### Calculated mean nearest-neighbour distance, longitudinal speed of sound and transverse speed of sound for crystals that contain strontium

This table covers 11 crystals that contain strontium. It gives their mean nearest-neighbour distance, longitudinal speed of sound and transverse speed of sound, calculated with SevenNet-l3i5+D3(BJ). The program was SevenNet 0.13.0. Some of these crystals exist only as calculations. Whether all of them can be made is not shown here.

```
crystal	mean nearest-neighbour distance (Å)	longitudinal speed of sound (km/s)	transverse speed of sound (km/s)
Sr2Ca2BiSbO (I4mm)	2.77	3.815	2.01
SrSnO2 (P2_1/c)	2.22	3.883	2.17
Sr2SiCO6 (R32)	1.65	5.115	2.53
SrHf2PbO6 (Pmm2)	2.16	5.337	2.89
Sr3TaGa3Si2O14 (P321)	1.85	5.641	3.00
SrHf2PbO6 (Fm-3m)	2.23	5.758	3.23
Sr2ZrTiO6 (Amm2)	2.08	6.057	2.74
Sr3MgO4 (Pm-3m)	2.50	6.119	3.61
Sr3TaAl3Si2O14 (P321)	1.82	6.179	3.38
BaSrHfTiO6 (Pmm2)	2.13	6.285	3.61
SrMg3O4 (Pm-3m)	2.28	7.635	4.62
```

There is a positive tendency. Where the longitudinal speed of sound is higher, the transverse speed of sound is mostly higher too. Compare Sr2ZrTiO6 and Sr3TaGa3Si2O14. The longitudinal speed of sound of Sr2ZrTiO6 is higher: 6.057 km/s against 5.641 km/s. But its transverse speed of sound is lower: 2.74 km/s against 3.00 km/s. SrMg3O4 has the highest longitudinal speed of sound in the table, 7.635 km/s. Sr2Ca2BiSbO has the lowest longitudinal speed of sound, 3.815 km/s.